## Results for crystals with the rock-salt structure: density, band gap and lattice parameter a

We calculated the density, band gap and lattice parameter a of 15 crystals with the rock-salt structure with PBE+D3(BJ), using GPAW, and collected the results in this table.

```
crystal  density (g/cm³)  band gap (eV)   a (Å)
AuBr                9.90          0.000  5.7059
ScSe                5.25          0.000  5.3911
BiSe                8.55          0.000  6.0708
LaSe                6.58          0.000  6.0363
BiI                 7.62          0.000  6.6390
MgTe                4.99          0.470  5.8690
ZnO                 6.85          0.875  4.2902
CaTe                4.47          1.445  6.2933
CaSe                3.89          2.004  5.8782
CaS                 2.67          2.318  5.6400
SrS                 3.70          2.480  5.9902
RbH                 2.75          2.893  5.9337
KH                  1.54          3.451  5.5702
RbCl                2.81          4.998  6.5832
LiCl                2.21          6.664  5.0337
```

The band gap and the density mostly move in opposite directions, so a larger band gap usually means a lower density. Not every pair fits. The band gap of ZnO is larger than that of ScSe (0.875 eV against 0.000 eV), and still the density of ZnO is higher (6.85 g/cm³ against 5.25 g/cm³). The series CaS 2.318 eV, CaSe 2.004 eV, CaTe 1.445 eV swaps one element for the next one down its group, and each time the band gap goes down.